For 13 crystals of space group I-4m2 that contain oxygen I ran HSE06@PBE calculations in GPAW 26.7.0 to get the band gaps. The values are in the table. The crystal structures had been relaxed with PBEsol before these calculations. Unlike the other columns, the mean atomic mass is not computed but read off the formula.

| crystal | mean atomic mass (u) | band gap (eV) |
|---|---|---|
| LaTaSi2O8 | 42 | 5.0 |
| Hf2GeSnO8 | 56 | 5.0 |
| HfSiO4 | 45 | 5.8 |
| HfGe2SnO8 | 48 | 4.2 |
| Zn2CdO3 | 49 | 1.7 |
| HfSi2PbO8 | 47 | 3.0 |
| LuTaSi2O8 | 45 | 5.6 |
| SiGeO4 | 27 | 5.3 |
| Hf2SiPbO8 | 60 | 3.8 |
| YNbO4 | 41 | 3.8 |
| ZrGeO4 | 38 | 4.7 |
| HfSi2GeO8 | 36 | 3.3 |
| Hf2SiGeO8 | 49 | 6.8 |

The band gap runs from 1.7 eV for Zn2CdO3 up to 6.8 eV for Hf2SiGeO8. There is no clear trend linking the mean atomic mass to the band gap across these rows.